Values of net spin moments per atom across crystals of four elements

Below are calculated net spin moments per atom for 18 crystals of four elements. The method throughout is HSE06, and the code is VASP 6.6.1. The atomic positions and cell shapes used here were obtained earlier with PBEsol. Unlike the other columns, the mean atomic mass is simply worked out from the formula.

```
crystal             mean atomic mass (u)  net moment per atom (μB)
LiMn3CrO8 (P-1)                     27.1                     0.000
Sc2CrN2O2 (P-6m2)                   28.8                     0.251
SrTiFe2O6 (R3)                      34.3                     0.000
LaSc2RuO6 (R3)                      42.6                     0.100
CoNiSb2O6 (P4mm)                    45.7                     0.139
Sr2NbRuO6 (P4/mcc)                  46.5                     0.000
Nd2AlGaO6 (R-3)                     48.1                     0.600
Sr2RuSnO6 (P4/mbm)                  49.1                     0.200
Li2Ta3MnO8 (R3m)                    52.8                     0.274
GdYCuO4 (Cmcm)                      53.4                     0.988
TaNbCrN3 (P3m1)                     61.3                     0.328
TaFePb2O6 (I4/m)                    74.7                     0.500
DyTl2CuCl6 (Fm-3m)                  84.8                     0.500
MnZn3Te3Se (Amm2)                   89.1                     0.625
Mn5HgTe4Se2 (P3m1)                  95.3                     2.083
NbCr2AlTe6 (R3)                     98.9                     0.393
MnCd3As2I2 (P3m1)                   99.5                     0.625
GdYPt2Pb2 (R3m)                    175.1                     1.296
```

For the 3 entries that contain tellurium, the mean net spin moment per atom comes to 1.034 μB. For all other entries it is 0.387 μB. Crystals with a higher mean atomic mass tend to have a larger net spin moment per atom as well, though this is a tendency and not a strict rule. For NbCr2AlTe6 and GdYCuO4 the rule breaks down. The mean atomic mass is 98.9 u for NbCr2AlTe6 and 53.4 u for GdYCuO4, while the net spin moment per atom is 0.393 μB for NbCr2AlTe6 and 0.988 μB for GdYCuO4, so the net spin moment per atom of NbCr2AlTe6 is smaller. Calculations of this kind do not tell us whether all of these crystals can be made, and some of them exist only on paper.